Calculated ionisation energy, minimum direct gap and electron affinity of films with (100) faces that contain germanium

The table below lists the ionisation energy, minimum direct gap and electron affinity of 7 films with (100) faces that contain germanium, all calculated with PBEsol in the unnamed code.

| crystal | crystal structure | film | ionisation energy (eV) | minimum direct gap (eV) | electron affinity (eV) |
|---|---|---|---|---|---|
| SiGeO4(100) | C2/m | 13.1 Å | 6.402 | 0.6 | 6.0 |
| ZnGeO3(100) | Pnma | 5.1 Å | 6.454 | 1.5 | 5.0 |
| MgAg2GeTe4(100) | I-42m | 9.5 Å | 5.199 | 0.6 | 4.8 |
| SiGeN2O(100) | P2_1 | 19.2 Å | 6.821 | 3.2 | 3.8 |
| SiGe(100) | C2/c | 9.6 Å, H-capped | 4.603 | 1.0 | 3.6 |
| ThGeO4(100) | I4_1/amd | 10.9 Å | 7.037 | 3.6 | 3.4 |
| ZrGeO4(100) | C2/m | 11.2 Å | 6.797 | 3.7 | 3.4 |

In most cases a larger electron affinity goes with a smaller minimum direct gap. One exception concerns ZnGeO3(100) and MgAg2GeTe4(100). The electron affinity is larger for ZnGeO3(100) (5.0 eV) than for MgAg2GeTe4(100) (4.8 eV), while the minimum direct gap of ZnGeO3(100), at 1.5 eV, is larger than that of MgAg2GeTe4(100), at 0.6 eV.